### Computed volume per atom and density for crystals that contain selenium

Calculations with PET-MAD-S 1.6, run in UPET, provide the volume per atom and density of the 11 crystals that contain selenium below. Unlike the other columns, the mean atomic mass follows directly from the formula, not from the calculations.

| crystal | volume per atom (Å³) | density (g/cm³) | mean atomic mass (u) |
|---|---|---|---|
| Pb3SeS2 (Immm) | 27.68 | 7.644 | 127.45 |
| MgHg4Se5 (I-4m2) | 29.07 | 6.977 | 122.15 |
| HfSe2 (P4_2/nmc) | 23.98 | 7.767 | 112.14 |
| Ta2Se5 (P2/m) | 28.37 | 6.328 | 108.11 |
| In2CdSe4 (I-4) | 29.31 | 5.324 | 93.99 |
| MoTeSe6 (Pmm2) | 33.64 | 4.303 | 87.17 |
| Ga2CdSe4 (I-4) | 26.10 | 5.161 | 81.11 |
| AlGaIn2Se6 (R3) | 23.32 | 5.698 | 80.02 |
| Cu3AsSe4 (Amm2) | 21.70 | 5.561 | 72.68 |
| ZnCd2SeS2 (P3m1) | 24.44 | 4.907 | 72.22 |
| GaCuSeS (P-4) | 20.19 | 5.023 | 61.08 |

In most pairs of crystals, the one with the higher mean atomic mass also has the higher density. One exception involves MoTeSe6 and Cu3AsSe4. The mean atomic mass of MoTeSe6 (87.17 u) exceeds that of Cu3AsSe4 (72.68 u), while its density (4.303 g/cm³) is lower than that of Cu3AsSe4 (5.561 g/cm³). MoTeSe6 has the heavier atoms, yet Cu3AsSe4 has the higher density. The reason is the larger volume per atom of MoTeSe6, 33.64 Å³ compared with 21.70 Å³. The density ranges from 4.303 g/cm³ for MoTeSe6 to 7.767 g/cm³ for HfSe2.